## Calculated formation energy, density, volume per atom and minimum direct gap of crystals that contain hafnium

The table below gathers 8 crystals that contain hafnium and gives their formation energy, density, volume per atom and minimum direct gap, all calculated with PBEsol in VASP.

| crystal | formation energy (eV/atom) | density (g/cm³) | volume per atom (Å³) | minimum direct gap (eV) |
|---|---|---|---|---|
| HfPN3 (Amm2) | -1.017 | 5.891 | 14.18 | 0.767 |
| ZrHfSe4 (Pmmn) | -1.067 | 7.020 | 23.09 | 0.148 |
| HfZnN2 (P3m1) | -1.131 | 9.531 | 11.84 | 2.546 |
| HfAl2PbO6 (P4/mmm) | -2.617 | 8.833 | 10.07 | 2.988 |
| CaLiHfNbO6 (F-43m) | -2.946 | 5.392 | 12.76 | 2.513 |
| Hf2NbAlO8 (Cmm2) | -3.242 | 7.391 | 11.32 | 2.499 |
| Hf2TaAlO8 (I-4) | -3.312 | 9.272 | 10.34 | 3.670 |
| HfO2 (Pca2_1) | -3.667 | 10.703 | 10.89 | 4.557 |

Of all the crystals listed, ZrHfSe4 has the largest volume per atom, namely 23.09 Å³, and HfAl2PbO6 the smallest, namely 10.07 Å³. Broadly speaking, a larger minimum direct gap goes hand in hand with a smaller volume per atom in this table. The comparison between HfO2 and HfAl2PbO6 breaks the pattern. The minimum direct gap is 4.557 eV for HfO2 and 2.988 eV for HfAl2PbO6, but the volume per atom of HfO2, 10.89 Å³, is larger than the 10.07 Å³ found for HfAl2PbO6.

The calculations leave aside whether these crystals can all be synthesised, and indeed some of them are known only on paper.